# Computed values of band gap and density for crystals of space group C2

Listed in the table are the band gap and density of 15 crystals of space group C2, computed with PBE using the unnamed code. Do not mistake the mean atomic mass for a computed property, because it comes straight from the formula of each crystal.

```
crystal     mean atomic mass (u)  band gap (eV)  density (g/cm³)
SiO2                        20.0           5.65             1.90
ScB3O6                      17.3           4.23             2.42
HfSi2GeO8                   36.3           4.38             3.33
Si4Se7S                     58.1           2.45             3.58
Hf3GeO8                     61.3           4.45             3.62
HfSi2O6                     36.7           5.03             3.76
MgSi2GeO7                   24.1           3.73             3.77
AuB3O6                      32.5           0.00             4.34
Cu2As2O7                    35.4           0.00             4.42
ScAlIn2N4                   44.7           1.50             6.39
TiTaSi3Ge                   64.3           0.00             7.18
Pb4Te2SeS                  149.4           0.60             7.63
CuAuSn4Bi4                 157.1           0.00             9.34
CoNiCuRh                    71.0           0.00             9.70
ZrHf2CN2                    81.4           0.00            11.09
```

If you sort the table by density, you will find that a higher density generally means a smaller band gap. Look at Pb4Te2SeS and AuB3O6 to see that the rule is not strict: Pb4Te2SeS has a higher density (7.63 g/cm³ against 4.34 g/cm³), but a larger band gap (0.60 eV against 0.00 eV). Comparing HfSi2O6 with ScB3O6 gives another counterexample. The density of HfSi2O6, at 3.76 g/cm³, is higher than the 2.42 g/cm³ of ScB3O6, whereas its band gap, at 5.03 eV, is larger than the 4.23 eV found for ScB3O6. Averaged over the 8 crystals that contain oxygen, the band gap is 3.43 eV. For the remaining crystals the average is 0.65 eV.